**Calculated net spin moments per atom for crystals of three elements**

Below you will find net spin moments per atom of 8 crystals of three elements. The numbers come from r2SCAN calculations run in the unnamed plane-wave code. All structures used here come from an earlier relaxation with PBE. The mean atomic mass in the table is not a calculated result. It follows directly from the formula.

| crystal | structure | net moment per atom (μB) | mean atomic mass (u) |
|---|---|---|---|
| MnCuSb | I-4m2 | 0.000 | 80.08 |
| CeCu2Ge2 | I4/mmm | 0.177 | 82.49 |
| Li2CrO3 | Cc | 0.333 | 18.98 |
| MnZnPd4 | P2_1/m | 0.799 | 91.00 |
| NdSbTe | P4/nmm | 1.011 | 131.20 |
| Co2NiRh | Pmm2 | 1.362 | 69.87 |
| MnFe4Ni11 | Cm | 1.453 | 57.75 |
| BaEu3O4 | Pm-3m | 2.623 | 82.15 |

Knowing the mean atomic mass of a crystal here tells you little about its net spin moment per atom. For CeCu2Ge2 and BaEu3O4 the mean atomic mass is almost equal (82.49 u vs. 82.15 u), whereas the net spin moment per atom is clearly different (0.177 μB vs. 2.623 μB).